# Calculated density of states near the Fermi level and change in volume per atom for point defects in crystals that contain rhodium

Below are the density of states near the Fermi level and change in volume per atom for 11 point defects in crystals that contain rhodium, calculated with r2SCAN as implemented in the unnamed plane-wave code.

| crystal | crystal structure | defect | DOS within 0.4 eV of the Fermi level (states/eV per atom) | change in volume (%) |
|---|---|---|---|---|
| HfRh3 | Cu3Au type | Ti-doped, cell of 32 atoms | 0.845 | −0.86 |
| TiCo3Rh3Mo | P4mm | Ru-doped, cell of 32 atoms | 0.784 | 0.96 |
| Rh2Sn | Pnma | 12.5% In | 0.686 | −0.14 |
| Al4RhRu3 | Im-3m | Pt-doped, cell of 32 atoms | 0.605 | 0.28 |
| Ti2Rh | I4/mmm | 10% Nb | 0.564 | 1.05 |
| InRh | CsCl type | 12.5% Ni | 0.508 | −0.74 |
| LaRhSi3 | I4mm | 20% Pd | 0.316 | 0.41 |
| Li2Ga4PtRh | R-3m | 25% Pd, +2% biaxial strain in the (0001) plane | 0.292 | 0.18 |
| LiRh2Si2 | P4/mbm | Sb-doped, cell of 30 atoms | 0.263 | 2.88 |
| RhGe | P2_13 | As-doped, cell of 32 atoms | 0.253 | 1.38 |
| Al5Rh2 | P6_3/mmc | Ni-doped, cell of 28 atoms | 0.184 | −1.40 |

Comparing the change in volume per atom with the density of states near the Fermi level row by row, no consistent pattern shows up.